### Computed Debye temperature, minimum optical phonon frequency and longitudinal speed of sound across crystals of space group P6_222

All 6 crystals of space group P6_222 in the table were run with r2SCAN in the unnamed code, and the columns give Debye temperature, minimum optical phonon frequency and longitudinal speed of sound.

| crystal | elastic Debye temperature (K) | min. optical phonon at Γ (cm⁻¹) | longitudinal speed of sound (km/s) |
|---|---|---|---|
| MoSi2 | 707.9 | 199.4 | 8.35 |
| NbSi2 | 695.5 | 145.6 | 8.26 |
| WSi2 | 566.8 | 161.3 | 6.79 |
| TaSi2 | 559.8 | 110.4 | 6.67 |
| MoSn2 | 358.6 | 86.9 | 5.07 |
| MoPb2 | 219.6 | 46.4 | 3.51 |

By and large, the minimum optical phonon frequency is higher for crystals whose longitudinal speed of sound is higher. Against the tendency, NbSi2 and WSi2 stand the other way round in minimum optical phonon frequency: NbSi2 has the higher longitudinal speed of sound (8.26 km/s vs. 6.79 km/s), but a minimum optical phonon frequency of 145.6 cm⁻¹, which is lower than 161.3 cm⁻¹. MoSi2 has the highest minimum optical phonon frequency here (199.4 cm⁻¹), and MoPb2 the lowest (46.4 cm⁻¹).